Band gap and density of selected crystals that contain bromine

The band gap and density of 10 crystals that contain bromine were determined by PBE calculations in GPAW 26.7.0 and are presented below.

| crystal | structure | band gap (eV) | density (g/cm³) |
|---|---|---|---|
| NaBr | CsCl type | 2.9 | 3.3 |
| Sr2IBrCl2 | R3m | 4.3 | 3.5 |
| CsGeBr2Cl | Cm | 1.4 | 3.7 |
| Sc2PBr3 | P4/mmm | 0.0 | 3.9 |
| CsRbCaZnBr6 | F-43m | 2.5 | 3.9 |
| CsGeI2Br | Pmmm | 1.6 | 4.4 |
| InBr | CsCl type | 1.0 | 5.1 |
| ZnFePBr | Cm | 0.0 | 5.1 |
| Sn2SbBr | R-3m | 0.0 | 5.7 |
| InTlAsBr | Fmmm | 0.0 | 6.3 |

The density generally runs counter to the band gap, being lower in crystals whose band gap is larger. This tendency is not without exceptions. Although InBr has the larger band gap (1.0 eV against 0.0 eV for Sc2PBr3), its density of 5.1 g/cm³ is higher than that of Sc2PBr3, 3.9 g/cm³.